# Longitudinal speed of sound and Debye temperature of crystals that contain barium

The rows hold 8 crystals that contain barium. Their longitudinal speed of sound and Debye temperature are calculated values, obtained with SevenNet-0 in SevenNet. These calculations do not show whether all of these crystals can be made. Some exist only on paper.

```
crystal     structure  longitudinal speed of sound (km/s)  elastic Debye temperature (K)
Ba3Ti2TaO9      P-3m1                               6.085                         474.29
Ba3ZrNb2O9       Cmmm                               6.346                         464.60
Ba2ZrRuO6       Fm-3m                               6.190                         447.64
Ba2NbFeO6        Amm2                               5.774                         441.09
Ba2NaRuO6       Fm-3m                               4.686                         340.26
BaTaSbO6         P312                               4.583                         315.51
BaSO4            Cmcm                               4.169                         262.32
Ba2ZnS3           P-6                               3.374                         164.09
```

Crystals with a higher longitudinal speed of sound tend to have a higher Debye temperature. One exception is Ba3ZrNb2O9. Its longitudinal speed of sound is higher than that of Ba3Ti2TaO9, 6.346 km/s against 6.085 km/s. Yet its Debye temperature is lower, 464.60 K against 474.29 K. The longitudinal speed of sound of Ba3ZrNb2O9 is the highest here, at 6.346 km/s. That of Ba2ZnS3 is the lowest, at 3.374 km/s.